Calculations with PBE in CP2K 2026.2 supply the work function and density of states near the Fermi level of 15 films that contain lead, and the table collects the results. Before these calculations, the crystal structures had been relaxed with a different method, namely PBEsol.

| crystal | crystal structure | film | work function (eV) | DOS within 0.2 eV of the Fermi level (states/eV per atom) |
|---|---|---|---|---|
| PtPb(10-10) | NiAs type | 11.2 Å | 4.034 | 0.456 |
| FeRu2Pb(110) | Heusler | 11.0 Å | 4.386 | 0.983 |
| Si2Ge3Pb(010) | Imm2 | 12.2 Å | 4.440 | 0.204 |
| BaPb3(0001) | R-3m | 22.9 Å | 3.162 | 0.488 |
| WPb2(0001) | P6_222 | 7.6 Å | 4.223 | 1.193 |
| ZrHf2MoPb2(001) | Immm | 22.7 Å | 4.154 | 0.558 |
| SiGe3SnPb2C(010) | Amm2 | 12.4 Å | 4.427 | 0.370 |
| Y5Mn5Al3Pb2(100) | – | 10 Å, Pb at the surface | 3.593 | 0.895 |
| Nb5Cd9Pb6(111) | – | 12 Å, Pb at the surface | 3.991 | 0.607 |
| Ca2MgSi2Pb(010) | – | 9 Å, Pb at the surface | 3.510 | 0.202 |
| PtPb4(101) | P4/nbm | 4.4 Å | 3.867 | 0.482 |
| MgPb(001) | Pmma | 21.4 Å | 3.990 | 0.421 |
| Ti3Pb(0001) | P6_3/mmc | 9.5 Å | 4.305 | 1.506 |
| BaMg2Pb2(100) | P4/nmm | 9.9 Å | 3.467 | 0.372 |
| InPb4Te5(110) | I4/mmm | 9.6 Å | 4.284 | 0.213 |

No clear trend emerges when the density of states near the Fermi level is set against the work function for the crystals listed here. Ti3Pb(0001) and InPb4Te5(110) have nearly the same work function, 4.305 eV and 4.284 eV, yet their density of states near the Fermi level differs clearly, at 1.506 states/eV per atom and 0.213 states/eV per atom respectively.